## Calculated density, mean nearest-neighbour distance and formation energy of crystals that contain titanium

In this example, 12 crystals that contain titanium are compared. Their density, mean nearest-neighbour distance and formation energy were calculated with PBE, using VASP 6.6.1.

| crystal | structure | density (g/cm³) | mean nearest-neighbour distance (Å) | formation energy (eV/atom) |
|---|---|---|---|---|
| ZrHfTi2O8 | I-4 | 6.264 | 1.9066 | -3.26 |
| BaSrHfTiO6 | I-4 | 6.709 | 2.1646 | -3.24 |
| BaSrTi2O6 | P4/mmm | 5.456 | 2.1456 | -3.12 |
| Sr3TiMoO7 | I4mm | 5.330 | 2.1315 | -2.80 |
| Zr3HfTi2N6 | Amm2 | 7.700 | 2.1899 | -1.71 |
| ZrTi4N5 | R-3m | 5.797 | 2.1481 | -1.71 |
| Ti2PN | R-3m | 4.717 | 2.2345 | -1.33 |
| CaTi4Se8 | R-3m | 4.505 | 2.5936 | -1.28 |
| NaLiTiCu2Se4 | P-42m | 3.981 | 2.4951 | -0.88 |
| TiGa2 | I4/mmm | 6.269 | 2.7769 | -0.21 |
| TiGa2Ag | I-4m2 | 7.321 | 2.7626 | -0.16 |
| TiW4 | I4/m | 16.192 | 2.7412 | -0.07 |

When the crystals are compared in pairs, the one with the higher formation energy usually also has the larger mean nearest-neighbour distance. An exception to this tendency is formed by Sr3TiMoO7 and BaSrHfTiO6. The formation energy of Sr3TiMoO7 is higher (-2.80 eV/atom against -3.24 eV/atom), yet its mean nearest-neighbour distance (2.1315 Å) is smaller than that of BaSrHfTiO6 (2.1646 Å). Another exception is seen when TiW4 is compared with TiGa2. Although the formation energy of TiW4 is higher (-0.07 eV/atom versus -0.21 eV/atom), the mean nearest-neighbour distance of TiW4 is smaller, with 2.7412 Å against 2.7769 Å.

Volumes calculated with PBE are usually slightly larger than measured ones, so the densities come out slightly too low.